We report the minimum direct gap and ionisation energy of 16 films with (010) faces. All values were obtained from HSE06@PBE calculations performed with GPAW. The geometries used here were obtained from an earlier relaxation with PBEsol.

| crystal | crystal structure | film | minimum direct gap (eV) | ionisation energy (eV) |
|---|---|---|---|---|
| ZnCd2SeS2(010) | Imm2 | 18.2 Å | 2.272 | 6.379 |
| AlGaInAs3(010) | Cm | 6.2 Å | 1.398 | 5.458 |
| Bi2Se3(010) | Pnma | 4.1 Å | 1.787 | 6.012 |
| Ge2PNO(010) | Cc | 9.3 Å | 2.166 | 6.243 |
| MgZn2O3(010) | Imm2 | 14.5 Å | 3.370 | 7.663 |
| HfSnO4(010) | P2_1/m | 5.2 Å | 3.600 | 7.281 |
| Si4GeSn(010) | Imm2 | 8.0 Å, H-capped | 1.518 | 4.822 |
| AlIn2P3(010) | Cc | 12.2 Å | 2.268 | 5.806 |
| SiGe(010) | Imm2 | 7.9 Å, H-capped | 1.802 | 4.918 |
| Si2N2O(010) | – | 8 Å, N at the surface | 4.601 | 7.499 |
| SiGeSn2O8(010) | Cmm2 | 9.6 Å | 2.527 | 8.500 |
| Sr3As4(010) | Fdd2 | 4.4 Å | 1.761 | 3.772 |
| SiO2(010) | Cc | 13.1 Å | 3.568 | 7.862 |
| Ga2InP3(010) | Imm2 | 11.8 Å | 2.202 | 5.705 |
| GaIn2AsP2(010) | Imm2 | 6.1 Å | 1.429 | 5.241 |
| GaAgTeSe(010) | Cc | 8.6 Å | 2.084 | 5.881 |

With some exceptions, the crystals with a higher ionisation energy also show a larger minimum direct gap. This tendency is not without exceptions. Although AlGaInAs3(010) has the higher ionisation energy (5.458 eV against 3.772 eV for Sr3As4(010)), its minimum direct gap of 1.398 eV is smaller than that of Sr3As4(010), 1.761 eV. The largest minimum direct gap in the table, 4.601 eV, belongs to Si2N2O(010), and the smallest, 1.398 eV, to AlGaInAs3(010).